**Crystals of space group I4_1/amd that contain silver: lattice parameter a and band gap**

The table below lists the lattice parameter a and band gap of 12 crystals of space group I4_1/amd that contain silver, calculated with r2SCAN in the unnamed code. From the formula alone follows the mean atomic mass, so this column is not a calculated result.

| crystal | a (Å) | band gap (eV) | mean atomic mass (u) |
|---|---|---|---|
| LiAg | 3.972 | 0.00 | 57.4 |
| CaAg2O2 | 5.482 | 1.65 | 57.6 |
| SrAg2O2 | 5.613 | 1.79 | 67.1 |
| AlAg | 4.002 | 0.00 | 67.4 |
| LaAgO2 | 4.713 | 0.65 | 69.7 |
| NdAgO2 | 4.659 | 0.00 | 71.0 |
| SrAg2S2 | 6.100 | 2.49 | 73.5 |
| DyAgO2 | 4.569 | 0.00 | 75.6 |
| BaAg2O2 | 5.856 | 2.17 | 77.0 |
| TiAg | 4.165 | 0.00 | 77.9 |
| LuAgS2 | 5.348 | 1.18 | 86.7 |
| AgPt | 4.090 | 0.00 | 151.5 |

For lattice parameter a, the extremes are SrAg2S2 with 6.100 Å and LiAg with 3.972 Å. Where the lattice parameter a is larger, the band gap is in most cases larger too. For CaAg2O2 5.482 Å, SrAg2O2 5.613 Å, BaAg2O2 5.856 Å, which differ only in one element taken down a group, the lattice parameter a grows at each step.